## Crystals that contain tin and their volume per atom, extinction coefficient at 193 nm and band gap

For 10 crystals that contain tin, the volume per atom, extinction coefficient at 193 nm and band gap were calculated with r2SCAN. The calculations were run in VASP, and the results are collected in the table below.

| crystal | volume per atom (Å³) | extinction coefficient at 193 nm | band gap (eV) |
|---|---|---|---|
| NbSnPb2O6 (P4/mmm) | 13.6 | 1.595 | 0.000 |
| ZnIn2SnSb4 (Pmm2) | 33.5 | 2.106 | 0.000 |
| Cu2ZnSnSe4 (I-42m) | 23.1 | 1.999 | 0.000 |
| SnSe2 (Pbcn) | 29.8 | 1.905 | 0.000 |
| Ag3Sn (Imm2) | 19.0 | 1.581 | 0.000 |
| GeSnP2 (I-42d) | 22.7 | 2.413 | 0.000 |
| Ca6SiSnO2 (P4/mmm) | 21.7 | 1.627 | 0.145 |
| Si3Sn3N8 (Pm) | 13.3 | 0.756 | 1.940 |
| HfSnPb2O6 (P4/mmm) | 13.8 | 1.605 | 2.968 |
| GeSnO4 (I-4) | 18.8 | 0.276 | 3.428 |

The extinction coefficient at 193 nm ranges from 0.276 for GeSnO4 to 2.413 for GeSnP2. Where the extinction coefficient at 193 nm is higher, the volume per atom is mostly larger too. NbSnPb2O6 and GeSnO4 run against this tendency. NbSnPb2O6 has the higher extinction coefficient at 193 nm (1.595 against 0.276), yet its volume per atom is smaller (13.6 Å³ against 18.8 Å³). GeSnP2 and SnSe2 form a second exception. GeSnP2 has the higher extinction coefficient at 193 nm of the two, at 2.413 against 1.905. Its volume per atom, however, is smaller than that of SnSe2, at 22.7 Å³ against 29.8 Å³.